Band gaps of crystals that contain hafnium

Below are the band gaps of 15 crystals that contain hafnium. They were calculated with AM05. The program was ABINIT 10.8.3. The geometries come from an earlier relaxation with PBE, a separate method. Unlike the other columns, the mean atomic mass does not come from the calculations. It is read off the formula.

| crystal | structure | mean atomic mass (u) | band gap (eV) |
|---|---|---|---|
| HfO2 | I4_1/amd | 70 | 4.413 |
| Ba2SrHf3O9 | P4/mmm | 69 | 3.572 |
| ZrHfO4 | P4/mmm | 56 | 3.271 |
| Hf3SnO8 | Cmmm | 65 | 2.653 |
| CaHfSO2 | P4/mmm | 57 | 2.155 |
| HfSi3GeSnN8 | Pm | 40 | 1.947 |
| Sr2HfTiO6 | P4/mmm | 50 | 1.760 |
| HfTiPb2O6 | P4/mmm | 74 | 1.704 |
| HfGeO3 | cubic perovskite | 60 | 1.408 |
| HfTi2Si3C6 | P31m | 36 | 1.064 |
| Zr2HfSi3C6 | P31m | 43 | 0.889 |
| HfNbC2 | P-6m2 | 74 | 0.000 |
| HfC | rock salt | 95 | 0.000 |
| HfNb5C5 | Cm | 64 | 0.000 |
| HfNbAlC | P-3m1 | 78 | 0.000 |

No clear link between the band gap and the mean atomic mass appears in this table.